For 11 crystals of two elements, the elastic constant C11 and Poisson's ratio were computed with rev-vdW-DF2 in Quantum ESPRESSO 7.5, and the results appear in the table.

| crystal | C11 (GPa) | Poisson's ratio |
|---|---|---|
| BN (zinc blende) | 781.72 | 0.12 |
| SiH (P-3m1) | 113.47 | 0.19 |
| WTe2 (R3m) | 130.97 | 0.21 |
| SnCl4 (P-43m) | 10.78 | 0.22 |
| BN (P-6m2) | 881.58 | 0.22 |
| SnI4 (P-43m) | 9.35 | 0.23 |
| AlN (zinc blende) | 286.10 | 0.25 |
| GaN (P-6m2) | 397.76 | 0.29 |
| AuI (P4_2/ncm) | 26.09 | 0.31 |
| HgCl (I4/mmm) | 19.82 | 0.34 |
| ZnO (P4_2/mnm) | 145.38 | 0.39 |

No clear link between the elastic constant C11 and the Poisson's ratio emerged from these values. The mean elastic constant C11 was 586.79 GPa for the 4 crystals that contain nitrogen and 65.12 GPa for the remainder.